## Table of degree of spin polarisation near the Fermi level, bulk modulus and longitudinal speed of sound for crystals of space group P4/mmm

The table lists the degree of spin polarisation near the Fermi level, bulk modulus and longitudinal speed of sound of 6 crystals of space group P4/mmm, all calculated with PBEsol in VASP 6.6.1.

| crystal | degree of spin polarisation (%) | bulk modulus (GPa) | longitudinal speed of sound (km/s) |
|---|---|---|---|
| MgTiPt2 | 0.31 | 159 | 4.607 |
| NiAg2Rh | 49.87 | 171 | 4.756 |
| Co3Cu | 71.46 | 217 | 5.993 |
| AlFe3Co2 | 56.28 | 193 | 6.157 |
| CoNi | 73.02 | 236 | 6.490 |
| NbAlCo2 | 5.55 | 211 | 6.584 |

Of all entries, NbAlCo2 shows the highest longitudinal speed of sound (6.584 km/s), while MgTiPt2 shows the lowest longitudinal speed of sound (4.607 km/s). Where the longitudinal speed of sound is higher, the bulk modulus tends to be higher too. The tendency fails for AlFe3Co2 against Co3Cu: the longitudinal speed of sound of AlFe3Co2 is higher (6.157 km/s versus 5.993 km/s), and still its bulk modulus is lower (193 GPa versus 217 GPa).